For 8 crystals that contain carbon I give here the density and volume per atom. The values come from my own calculations with PET-OMat-S, run in UPET 0.3.1. Mean atomic masses are taken from the formula of each crystal. They are not calculated results. Some of these crystals exist only on paper, and calculations like these do not show whether all of them can be made.

| crystal | structure | density (g/cm³) | volume per atom (Å³) | mean atomic mass (u) |
|---|---|---|---|---|
| ScCrC2 | P6_3/mmc | 4.886 | 10.3 | 30.24 |
| Hf4P4C | I4/mmm | 6.618 | 23.7 | 94.43 |
| Hf5P4C | I4/m | 10.077 | 16.9 | 102.84 |
| ZrHfWC | P-6m2 | 11.712 | 16.5 | 116.39 |
| Ca2C | antifluorite | 2.489 | 20.5 | 30.72 |
| SiGe4C3 | Pmm2 | 5.037 | 14.6 | 44.33 |
| Si3Ge2SnPb2C4 | P1 | 6.326 | 17.7 | 67.56 |
| HfTi3C2N2 | Pmm2 | 7.375 | 10.5 | 46.77 |

A higher density mostly goes with a higher mean atomic mass in this table. Compare ScCrC2 and Ca2C. Although the density of ScCrC2 (4.886 g/cm³) is higher than that of Ca2C (2.489 g/cm³), the mean atomic mass of ScCrC2 (30.24 u) is lower than that of Ca2C (30.72 u). The lower density of Ca2C comes from its larger volume per atom, 20.5 Å³ compared with 10.3 Å³ for ScCrC2, which outweighs the heavier atoms. I compared the 4 crystals that contain hafnium with the remainder. Their mean density is 8.945 g/cm³, that of the others 4.684 g/cm³.